# Calculated ionisation energy, electron affinity and minimum direct gap for films that contain oxygen

The table gives calculated values of the ionisation energy, electron affinity and minimum direct gap for 10 films that contain oxygen. The calculations were done in SIESTA with PBE. Before these calculations, the crystal structures were relaxed with PBEsol, which is another method.

```
crystal       crystal structure    film  ionisation energy (eV)  electron affinity (eV)  minimum direct gap (eV)
Y2O3(0001)                 R-3c  14.9 Å                    3.27                     0.4                    2.974
Ca3CdO4(110)             P4/mmm   9.5 Å                    3.78                     1.7                    2.307
La2O3(0001)               P-3m1  12.1 Å                    5.37                     1.3                    4.138
Ta2O5(010)                 Pmmn  13.0 Å                    5.41                     4.6                    1.911
Sc2O3(100)                 C2/m   4.3 Å                    5.64                     1.9                    3.851
NbVO5(010)                   Cm   9.2 Å                    6.42                     4.8                    1.753
NaVO3(001)                 C2/c   8.3 Å                    6.73                     4.0                    2.771
CaMoO4(001)              I4_1/a  11.3 Å                    7.16                     4.0                    3.210
ZrGeO4(100)                Cmmm   6.5 Å                    7.73                     6.1                    1.664
HfSiO4(110)            I4_1/amd   7.0 Å                    7.75                     3.5                    4.291
```

Looking at the minimum direct gap, the two ends of the range are HfSiO4(110) with 4.291 eV and ZrGeO4(100) with 1.664 eV. In most cases, a crystal with a larger minimum direct gap has a smaller electron affinity. HfSiO4(110) and Y2O3(0001) go against this tendency. HfSiO4(110) has the larger minimum direct gap of the two (4.291 eV against 2.974 eV), but its electron affinity (3.5 eV) is larger than that of Y2O3(0001) (0.4 eV).